## Calculated minimum optical phonon frequency and Poisson's ratio of crystals that contain platinum

The table lists the minimum optical phonon frequency and Poisson's ratio of 8 crystals that contain platinum, calculated with SevenNet-l3i5 in SevenNet.

| crystal | structure | min. optical phonon at Γ (cm⁻¹) | Poisson's ratio |
|---|---|---|---|
| Hf2CuPt | P4/mmm | 67.1 | 0.40 |
| NiPdPt2 | Pmmm | 75.8 | 0.38 |
| Mg2Pt | P6_222 | 33.2 | 0.38 |
| Co2PtIr | I-4m2 | 108.8 | 0.36 |
| CoNiPt2 | I-4m2 | 123.1 | 0.36 |
| Co6NiPt | P-6m2 | 45.0 | 0.33 |
| FeNiPt2 | Pmmm | 62.7 | 0.32 |
| MnFe2Pd5Pt4 | Pmmm | 61.6 | 0.32 |

The highest minimum optical phonon frequency belongs to CoNiPt2, at 123.1 cm⁻¹. The lowest minimum optical phonon frequency belongs to Mg2Pt, at 33.2 cm⁻¹. In this table, the minimum optical phonon frequency and the Poisson's ratio show no clear relation to each other. The 3 crystals that contain cobalt have a mean minimum optical phonon frequency of 92.3 cm⁻¹. For the others, the mean is 60.1 cm⁻¹.